The bulk modulus, minimum direct gap and elastic constant C44 of 6 crystals that contain tellurium fill the table below. None of these numbers is measured. VASP computes them all with PBE+D3(BJ).

| crystal | bulk modulus (GPa) | minimum direct gap (eV) | C44 (GPa) |
|---|---|---|---|
| BeTe (wurtzite) | 61.76 | 2.815 | 34.4 |
| MgTe (rock salt) | 52.42 | 2.373 | 32.0 |
| ZnTe (zinc blende) | 49.24 | 1.283 | 31.4 |
| Sc2Te3 (R-3m) | 34.32 | 0.952 | 17.9 |
| WTeSe (P-6m2) | 54.26 | 0.735 | 27.3 |
| MoTeSe (P-6m2) | 52.74 | 0.682 | 26.6 |

- Crystals with a larger minimum direct gap mostly have a higher elastic constant C44 as well.
- The trend does not hold for Sc2Te3 and WTeSe. The minimum direct gap of Sc2Te3 (0.952 eV) exceeds that of WTeSe (0.735 eV), while the elastic constant C44 of Sc2Te3 (17.9 GPa) is lower than the 27.3 GPa of WTeSe.
- No crystal here has a minimum direct gap above that of BeTe, 2.815 eV, and none falls below that of MoTeSe, 0.682 eV.